Calculated minimum direct gaps of crystals that contain sulfur

The calculations cover 12 crystals that contain sulfur. They were run with vdW-DF-C09 in SIESTA. The table collects the resulting minimum direct gaps. The geometries come from an earlier relaxation with PBE+D3(BJ). The mean atomic mass is not a calculated result. It follows directly from the formula.

```
crystal                  mean atomic mass (u)  minimum direct gap (eV)
TiS3 (P2_1/m)                            36.0                    0.297
TiSnS4 (P3m1)                            49.1                    0.563
Sb4Te3S3 (Cm)                            96.6                    0.577
WS3 (P4/ncc)                             70.0                    0.897
WS3 (P4/mbm)                             70.0                    0.986
Sn2SeS3 (P3m1)                           68.8                    1.022
WSeS (Cm)                                98.3                    1.200
Al2Cu2Bi2S3Cl8 (P6_3/m)                  57.6                    1.280
WMo3S8 (Cm)                              60.7                    1.480
WMo3S8 (Imm2)                            60.7                    1.521
Mo2SeS3 (P-3m1)                          61.2                    1.603
NaS2 (I-42d)                             29.0                    1.991
```

The mean atomic mass does not follow the minimum direct gap in any clear way. Neither rises nor falls with the other. Among the crystals that contain molybdenum, 3 in all, the mean minimum direct gap is 1.535 eV. Among the remaining ones it is 0.979 eV.